Below are 7 crystals that contain barium. For each, the table gives band gap and effective hole mass as calculated with r2SCAN in VASP 6.6.1. Geometries were not relaxed here. They were taken from a relaxation with PBE.

\begin{tabular}{lrrr}
\hline
crystal & structure & band gap (eV) & hole mass (mₑ) \\
\hline
Ba2ScNbO6 & Amm2 & 1.964 & 1.652 \\
BaSnO2 & R3m & 2.003 & 1.101 \\
BaTiSO2 & Pm & 2.051 & 0.729 \\
Ba2NbBiO6 & Fm-3m & 2.592 & 0.350 \\
BaSrO2 & P4/mmm & 2.638 & 0.910 \\
BaSr3O4 & Pm-3m & 2.925 & 0.875 \\
BaMgC2O6 & R-3m & 4.682 & 1.860 \\
\hline
\end{tabular}

Effective hole mass says little about band gap in this set. No clear pattern shows. Band gap ranges from 1.964 eV for Ba2ScNbO6 to 4.682 eV for BaMgC2O6. The calculations say nothing about whether all these crystals can be made. Several are hypothetical.